Values of maximum atomic spin moment, maximum gap near the Fermi level and substitution energy in point defects in crystals that contain sulfur

What follows is a table of maximum atomic spin moment, maximum gap near the Fermi level and substitution energy for 6 point defects in crystals that contain sulfur, computed with PBEsol in VASP 6.6.1.

```
crystal  crystal structure                                                             defect  max. spin moment of an atom (μB)  max. gap near the Fermi level (eV)  substitution energy (eV)
NaCrS2                R-3m  P-doped, −3% biaxial strain in the (0001) plane, cell of 28 atoms                              2.81                               0.271                      1.92
FeAsS               P2_1/c                                         Se-doped, cell of 36 atoms                              0.18                               0.625                      0.44
Zn4SeS3              P-43m                                         Ga-doped, cell of 32 atoms                              0.23                               1.375                      1.53
Mg2SeS               P-4m2                                          P-doped, cell of 32 atoms                              0.27                               2.041                      3.07
Na2SO4                Fddd                                         Cd-doped, cell of 28 atoms                              0.36                               2.696                      3.84
SrSO3               P2_1/m                                          B-doped, cell of 30 atoms                              0.21                               4.588                     −0.60
```

Of the crystals in the table, Cd-doped Na2SO4 has the highest substitution energy (3.84 eV) and B-doped SrSO3 the lowest substitution energy (−0.60 eV). The substitution energy and the maximum atomic spin moment mostly move together in this table, with a higher substitution energy usually meaning a larger maximum atomic spin moment. Compare Se-doped FeAsS with B-doped SrSO3: the substitution energy is 0.44 eV for Se-doped FeAsS and −0.60 eV for B-doped SrSO3, so Se-doped FeAsS has the higher substitution energy. Even so, its maximum atomic spin moment of 0.18 μB is smaller than the 0.21 μB of B-doped SrSO3. The defect energies are for neutral defects, with atoms exchanged against the pure elements.